# Calculated elastic constant C11 and density of states near the Fermi level of elemental crystals

Listed below are 9 elemental crystals with their elastic constant C11 and density of states near the Fermi level. All values were computed with PBE+D3(BJ) using VASP 6.6.1.

| crystal | C11 (GPa) | DOS within 0.2 eV of the Fermi level (states/eV per atom) |
|---|---|---|
| K (fcc) | 4.7 | 0.747 |
| Sn (diamond) | 58.9 | 0.066 |
| In (I4/mmm) | 50.8 | 0.452 |
| S (Pm-3m) | 141.7 | 0.450 |
| Ge (diamond) | 107.5 | 0.020 |
| Ba (fcc) | 9.6 | 1.674 |
| Cd (fcc) | 80.7 | 0.380 |
| As (Pm-3m) | 197.4 | 0.420 |
| Cs (fcc) | 2.5 | 1.253 |

Crystals with a higher elastic constant C11 tend to have a lower density of states near the Fermi level. Counter to this, S combines a higher elastic constant C11 than Sn (141.7 GPa against 58.9 GPa) with a higher density of states near the Fermi level (0.450 states/eV per atom against 0.066 states/eV per atom).